## Bulk modulus and Young's modulus in a set of crystals of space group Pm

I used VASP with PBE to calculate the bulk modulus and Young's modulus of 10 crystals of space group Pm, and the table lists the results.

| crystal | bulk modulus (GPa) | Young's modulus (GPa) |
|---|---|---|
| CsK3Ag2Bi2 | 14.1 | 15.86 |
| Ga4TeSeS2 | 32.4 | 39.51 |
| MgCdHg2Te3S | 36.7 | 35.13 |
| In4Sb2AsP | 43.6 | 54.04 |
| Cd4TeSeS2 | 45.7 | 41.57 |
| AlInSbAs | 48.2 | 65.78 |
| Si5Ge3 | 78.2 | 139.14 |
| Al3InP2N2 | 110.2 | 145.86 |
| ScAl2InN4 | 154.6 | 190.57 |
| Si2Ge3SnN8 | 167.5 | 194.39 |

Of the crystals in the table, Si2Ge3SnN8 has the highest bulk modulus (167.5 GPa) and CsK3Ag2Bi2 the lowest (14.1 GPa). The table shows a general trend of higher bulk moduli in crystals with higher Young's moduli.

Compared with MgCdHg2Te3S, Ga4TeSeS2 has a higher Young's modulus, 39.51 GPa against 35.13 GPa. Its bulk modulus, however, is lower: 32.4 GPa for Ga4TeSeS2 and 36.7 GPa for MgCdHg2Te3S. Crystals that contain nitrogen, of which there are 3, average 144.1 GPa in bulk modulus, while the others average 42.7 GPa.